### Results for sheets that contain zirconium: ionisation energy, band gap and electron affinity

The following table gives the ionisation energy, band gap and electron affinity of 16 sheets that contain zirconium. Every value in it was calculated with HSE06@PBE in GPAW. For the structures I relied on a prior relaxation with r2SCAN+D3(BJ), a separate method from the one behind these numbers.

```
crystal             form  ionisation energy (eV)  band gap (eV)  electron affinity (eV)
Zr2HfSe6        4 layers                     6.0            1.3                    4.75
ZrHf4Se10       2 layers                     6.0            1.3                    4.65
ZrHf2Te2S4  single layer                     6.0            1.4                    4.60
ZrHfSe3S    single layer                     6.2            1.4                    4.77
ZrHf2Se6    single layer                     6.0            1.4                    4.61
ZrHf2Se5S       2 layers                     6.1            1.4                    4.67
ZrHf3Se3S5      2 layers                     6.4            1.5                    4.84
ZrHfSe2S2       2 layers                     6.3            1.5                    4.75
ZrSn3S8         2 layers                     7.3            1.8                    5.49
Zr3Se2S4    single layer                     6.6            1.9                    4.72
ZrSn2S6     single layer                     7.2            1.9                    5.29
ZrS2            4 layers                     6.9            2.0                    4.89
ZrS3        single layer                     6.5            2.2                    4.33
ZrBrN           2 layers                     7.0            3.1                    3.91
ZrPbBr6         3 layers                     7.5            3.9                    3.54
ZrMo2O8     single layer                    10.0            5.1                    4.89
```

Splitting the table into the 8 crystals that contain hafnium and the rest, I find mean values of band gap of 1.4 eV and 2.7 eV. As a rough rule, the larger the band gap, the higher the ionisation energy, with some exceptions. Compare ZrS3 and ZrSn3S8. The band gap is 2.2 eV for ZrS3 and 1.8 eV for ZrSn3S8, the ionisation energy 6.5 eV and 7.3 eV. Here the crystal with the larger band gap has the lower ionisation energy, contrary to the trend.